For 9 crystals of space group P2/c I computed the Poisson's ratio and lattice parameter c with SevenNet-0 in SevenNet 0.13.0, and the results are collected in the table below.

| crystal | Poisson's ratio | c (Å) |
|---|---|---|
| TaVBi2O8 | 0.38 | 6.2511 |
| HfTiSi4 | 0.33 | 6.1213 |
| YNbO4 | 0.32 | 5.3771 |
| HfTiO | 0.35 | 5.3060 |
| TaInO4 | 0.34 | 5.2236 |
| TaAuO4 | 0.32 | 5.1180 |
| ZrHfSi4 | 0.33 | 4.8979 |
| ZrNbSi4 | 0.34 | 4.8852 |
| ZrVSi4 | 0.37 | 4.7351 |

The lattice parameter c does not follow the Poisson's ratio in any clear way in this set.